# Results for crystals of space group I4/mcm: minimum direct gap, effective electron mass and density

Below you find the minimum direct gap, effective electron mass and density for 12 crystals of space group I4/mcm. The numbers are calculated values. We used r2SCAN in the unnamed plane-wave code. Unlike the other columns, the mean atomic mass depends only on the formula.

\begin{tabular}{lrrrr}
\hline
crystal & minimum direct gap (eV) & mean atomic mass (u) & electron mass (mₑ) & density (g/cm³) \\
\hline
NaInTe2 & 1.161 & 98.25 & 0.25 & 5.13 \\
ScAlO3 & 3.223 & 23.99 & 1.19 & 4.27 \\
InTlS2 & 1.244 & 95.83 & 0.39 & 6.09 \\
LaScO3 & 3.749 & 46.37 & 0.81 & 5.84 \\
AlBiO3 & 2.181 & 56.79 & 0.24 & 8.81 \\
AlInO3 & 1.385 & 37.96 & 0.25 & 6.39 \\
SrZrO3 & 4.302 & 45.37 & 0.69 & 5.41 \\
MgPbS2 & 0.341 & 73.91 & 0.29 & 5.59 \\
LuScO3 & 3.543 & 53.58 & 0.38 & 7.36 \\
KInS2 & 2.749 & 54.51 & 0.31 & 3.53 \\
ScBiO3 & 1.651 & 60.39 & 0.32 & 7.72 \\
AlGaO3 & 1.150 & 28.94 & 0.21 & 5.13 \\
\hline
\end{tabular}

Crystals with a larger effective electron mass tend to have a larger minimum direct gap as well. Compare InTlS2 with AlBiO3. The effective electron mass is 0.39 mₑ for InTlS2 and 0.24 mₑ for AlBiO3. By the tendency, you would expect the opposite of what we find: the minimum direct gap of InTlS2 is smaller, 1.244 eV against 2.181 eV. The 4 crystals that contain scandium have a mean effective electron mass of 0.68 mₑ. For the others the mean is 0.33 mₑ.